**Crystals that contain chlorine: bulk modulus, maximum zone-centre phonon frequency without LO shift and elastic constant C13**

Unnamed-code calculations with rVV10 give the bulk modulus, maximum zone-centre phonon frequency without LO shift and elastic constant C13 of the 9 crystals that contain chlorine listed here.

```
crystal,bulk modulus (GPa),"max. phonon at Γ, no LO shift (cm⁻¹)",C13 (GPa)
TiCoCl6 (R3),20.6,313.0,7.15
Cu2GeCl6 (R-3),21.7,275.7,6.94
CdCl2 (R-3m),25.0,222.3,14.19
ZnCl2 (R-3m),28.4,248.1,11.23
CoCl2 (R-3m),29.1,248.3,12.59
CoCl2 (CdI2 type),29.1,248.7,13.16
NiCl2 (R-3m),32.5,257.1,12.40
La2SeCl2F2 (R-3m),44.3,312.7,21.23
Co2CCl2 (P-3m1),60.9,466.0,20.28
```

Where the elastic constant C13 is higher, the bulk modulus is usually higher too. CdCl2 and NiCl2 run against this trend. The elastic constant C13 of CdCl2 is higher (14.19 GPa against 12.40 GPa), but its bulk modulus is lower (25.0 GPa against 32.5 GPa). The bulk modulus ranges from 20.6 GPa for TiCoCl6 to 60.9 GPa for Co2CCl2.